# Table of minimum direct gap, ionisation energy and mean nearest-neighbour distance for a set of films with (11-20) faces

This report covers 14 films with (11-20) faces. Their minimum direct gap, ionisation energy and mean nearest-neighbour distance were obtained from PBEsol calculations carried out in GPAW 26.7.0 and are given in the following table.

```
crystal,crystal structure,film,minimum direct gap (eV),ionisation energy (eV),mean nearest-neighbour distance (Å)
Mg3Se2S(11-20),P3m1,6.2 Å,2.755,5.97,2.455
MgTe(11-20),–,"9 Å, Te at the surface",2.694,5.96,2.738
BaPbS2(11-20),R-3m,4.3 Å,2.533,4.25,2.730
Tl3IBr2(11-20),P-6m2,9.1 Å,2.243,5.14,3.118
Zn2HgTe2Se(11-20),P3m1,4.3 Å,1.918,5.41,2.511
BaCa2S3(11-20),P-3m1,6.2 Å,1.429,3.86,2.824
ZnSnN2(11-20),P3m1,3.4 Å,1.056,5.50,1.926
ZnSiCS(11-20),R3m,8.2 Å,0.958,4.87,1.971
Ge2SnSe3(11-20),P3m1,8.0 Å,0.765,4.77,2.610
SiSnC2(11-20),R3m,10.0 Å,0.652,5.06,1.918
Si2GeC(11-20),P6_3mc,6.9 Å,0.524,4.57,1.997
Al2GaAs3(11-20),P3m1,6.0 Å,0.442,5.27,2.451
GePb3C2(11-20),P3m1,5.9 Å,0.398,4.11,2.178
AlBSbN(11-20),P3m1,6.8 Å,0.369,4.44,1.771
```

Among all entries, the mean nearest-neighbour distance is largest for Tl3IBr2(11-20), with 3.118 Å, and smallest for AlBSbN(11-20), with 1.771 Å. Where the minimum direct gap is larger, the mean nearest-neighbour distance is usually larger too. Mg3Se2S(11-20) and BaCa2S3(11-20) form an exception: the larger minimum direct gap belongs to Mg3Se2S(11-20) (2.755 eV, compared with 1.429 eV), whereas its mean nearest-neighbour distance (2.455 Å) is smaller than that of BaCa2S3(11-20) (2.824 Å).